We ran r2SCAN calculations in the unnamed code for 6 crystals of space group Pmm2 that contain oxygen. The table shows the resulting lattice parameter a, lattice parameter b and density of states near the Fermi level.

```json
[
  {"crystal": "NbSn2SbO6", "a (Å)": 3.9988, "b (Å)": 5.677, "DOS within 0.2 eV of the Fermi level (states/eV per atom)": 0.23},
  {"crystal": "Sr2NbSbO6", "a (Å)": 3.8771, "b (Å)": 5.939, "DOS within 0.2 eV of the Fermi level (states/eV per atom)": 0.26},
  {"crystal": "NbPb2SbO6", "a (Å)": 3.9239, "b (Å)": 6.009, "DOS within 0.2 eV of the Fermi level (states/eV per atom)": 0.21},
  {"crystal": "RuPbBi2O6", "a (Å)": 3.9797, "b (Å)": 7.343, "DOS within 0.2 eV of the Fermi level (states/eV per atom)": 0.18},
  {"crystal": "ZrNbGe2O6", "a (Å)": 3.9803, "b (Å)": 8.019, "DOS within 0.2 eV of the Fermi level (states/eV per atom)": 0.22},
  {"crystal": "Ba2VMnO6", "a (Å)": 3.8806, "b (Å)": 8.158, "DOS within 0.2 eV of the Fermi level (states/eV per atom)": 0.06}
]
```

Compare the lattice parameter b and density of states near the Fermi level columns. Mostly, where the lattice parameter b is larger, the density of states near the Fermi level is lower. Take Sr2NbSbO6 and NbSn2SbO6. The lattice parameter b of Sr2NbSbO6 is larger (5.939 Å vs. 5.677 Å), but its density of states near the Fermi level is higher (0.26 states/eV per atom vs. 0.23 states/eV per atom). This goes against the trend.